Calculated density and volume per atom of crystals of space group P4/mmm

For 10 crystals of space group P4/mmm we compute the density and volume per atom with PBEsol+D4 in GPAW. The table gives the values. Unlike the other columns, the mean atomic mass results from the formula alone.

| crystal | mean atomic mass (u) | density (g/cm³) | volume per atom (Å³) |
|---|---|---|---|
| Al3Cu | 36.1 | 4.2 | 14.45 |
| FeSi2 | 37.3 | 5.1 | 12.15 |
| CuAu | 130.3 | 15.3 | 14.15 |
| NiPt | 126.9 | 16.6 | 12.73 |
| MgCdS2 | 50.2 | 4.5 | 18.34 |
| Al2Cu | 39.2 | 4.2 | 15.60 |
| AlNi | 42.8 | 6.1 | 11.63 |
| MgSi | 26.2 | 2.6 | 16.61 |
| CuCl2 | 44.8 | 3.1 | 24.38 |
| Ta2CN | 97.0 | 15.1 | 10.63 |

The table shows a tendency for the density to decrease as the volume per atom increases. A comparison of CuAu and FeSi2 runs against this tendency. CuAu has the larger volume per atom of the two (14.15 Å³ against 12.15 Å³), while its density (15.3 g/cm³) is higher than that of FeSi2 (5.1 g/cm³). Although the atoms of CuAu take up more room than those of FeSi2, CuAu has the higher density. Its mean atomic mass of 130.3 u exceeds the 37.3 u of FeSi2 enough to outweigh the larger volume, since density equals mean atomic mass over volume per atom.